# Table of volume per atom and minimum direct gap for crystals that contain silver

The table holds 11 crystals that contain silver with their volume per atom and minimum direct gap, all calculated with LDA using GPAW 26.7.0. These calculations don't tell me whether all of these crystals can actually be made. Some exist only on paper.

| crystal | structure | volume per atom (Å³) | minimum direct gap (eV) |
|---|---|---|---|
| Li2CuAgS2 | P-6m2 | 15.088 | 0.18 |
| AgCl | rock salt | 19.231 | 3.12 |
| AgCSN | P6_3mc | 20.399 | 1.98 |
| AgGaS2 | I-42d | 20.509 | 0.83 |
| SrAgTeF | P4/nmm | 20.863 | 1.33 |
| Mg2AlAgSe4 | I-42m | 24.298 | 1.74 |
| Ag2ICl | P3m1 | 27.977 | 0.59 |
| GaInAg2Te4 | I-4 | 30.129 | 0.19 |
| ScAgI4 | P2/m | 32.226 | 0.63 |
| AgI | zinc blende | 32.248 | 1.06 |
| Cs2AgBiBr6 | Fm-3m | 33.288 | 2.16 |

The minimum direct gap does not follow the volume per atom in any obvious way here. Mean volume per atom: 18.665 Å³ over the 3 crystals that contain sulfur, 27.532 Å³ over all others. I get the smallest volume per atom for Li2CuAgS2 (15.088 Å³) and the largest volume per atom for Cs2AgBiBr6 (33.288 Å³).